For 17 point defects in crystals that contain nickel, we collect here the density of states near the Fermi level and maximum atomic spin moment as obtained from r2SCAN+rVV10 calculations carried out in the unnamed code. The geometries were taken from an earlier relaxation with PBEsol.

```
crystal      crystal structure                                                             defect  DOS within 0.4 eV of the Fermi level (states/eV per atom)  max. spin moment of an atom (μB)
MnAl2Ni                 P4/mmm                                Mn-on-Ni antisite, cell of 32 atoms                                                       0.52                             2.870
HfCoNiSi2                I-4m2                                         Ga-doped, cell of 25 atoms                                                       0.43                             0.910
FeNi                    P4/mmm                                   B interstitial, cell of 33 atoms                                                       0.56                             2.914
MnNiP                    P-62m                                         As-doped, cell of 27 atoms                                                       0.56                             2.915
MnNi                    P4/mmm                                         Hg-doped, cell of 36 atoms                                                       0.54                             3.617
FeNi3                   I4/mmm                                         Pt-doped, cell of 32 atoms                                                       0.74                             3.095
CoNiPd                    P3m1                                       Pd vacancy, cell of 26 atoms                                                       1.01                             2.122
Fe4Ni7Pt5                 Cmm2                                                             20% Ir                                                       0.58                             3.362
MnFeCoNi5               P4/mmm        Co-on-Ni antisite (next to 4 Mn and 8 Ni), cell of 32 atoms                                                       0.59                             3.435
FeNi2Ge                 P4/mmm                                                           12.5% Bi                                                       0.63                             2.746
NiCuO4                    Imma                                         Cr-doped, cell of 24 atoms                                                       0.26                             0.562
Co3Ni4Cu3                 P3m1                                                             25% Pd                                                       0.78                             2.033
Fe2Co3Ni3                P-4m2                                         Mo-doped, cell of 32 atoms                                                       0.66                             3.075
Fe2Ni3Pt3                 Pmm2                  Pt-on-Fe antisite (site 2 of 2), cell of 32 atoms                                                       0.64                             3.350
ZnFe2Ni3                  Pmmm  Fe-on-Ni antisite (next to 4 Fe, 4 Ni and 4 Zn), cell of 36 atoms                                                       0.62                             2.909
Ni2Pt                     Immm                                       Pt vacancy, cell of 26 atoms                                                       0.96                             0.942
Mn3Ni2PtSb3               P3m1                                   O interstitial, cell of 37 atoms                                                       0.30                             3.945
```

For these crystals, the maximum atomic spin moment and the density of states near the Fermi level appear to vary independently of one another.